On the formation energy, shear modulus and elastic constant C12 of crystals of two elements

For 16 crystals of two elements, the formation energy, shear modulus and elastic constant C12 were calculated with PET-OMat-S, using UPET. The results are collected in the following table.

| crystal | structure | formation energy (eV/atom) | shear modulus (GPa) | C12 (GPa) |
|---|---|---|---|---|
| TiAs | P6_3/mmc | -0.9149 | 68.5 | 74.3 |
| TaSe4 | P4/mcc | -0.5165 | 30.3 | 35.0 |
| CaGa2 | cubic Laves | -0.4427 | 36.9 | 18.0 |
| MoB2 | P6_3/mmc | -0.4390 | 216.3 | 139.9 |
| ZnRh | CsCl type | -0.3671 | 68.6 | 137.8 |
| Y3Ag4 | R-3 | -0.3264 | 21.3 | 49.9 |
| Ta6Al7 | R-3m | -0.2493 | 85.4 | 90.7 |
| Hf4Zn3 | P6/mmm | -0.1726 | 46.8 | 78.7 |
| HfMo2 | cubic Laves | -0.1605 | 60.3 | 161.5 |
| RuGe2 | fluorite | -0.0405 | 21.1 | 109.8 |
| Nb3W | P4/mmm | 0.0011 | 20.5 | 204.4 |
| Al7Ag | Fm-3m | 0.0069 | 21.4 | 61.1 |
| SiGe | zinc blende | 0.0256 | 53.3 | 46.1 |
| Mn5Co9 | P3m1 | 0.0330 | 116.0 | 7.3 |
| Si9Pb | R3m | 0.1566 | 44.7 | 39.9 |
| NiCu2 | fluorite | 0.4437 | 20.6 | 108.6 |

Of all the crystals listed, Nb3W had the highest elastic constant C12 and Mn5Co9 the lowest. Across these crystals, the shear modulus did not follow the elastic constant C12 in any recognisable way. The crystals MoB2 and ZnRh had nearly the same elastic constant C12, 139.9 GPa and 137.8 GPa, but clearly different values of the shear modulus: 216.3 GPa and 68.6 GPa.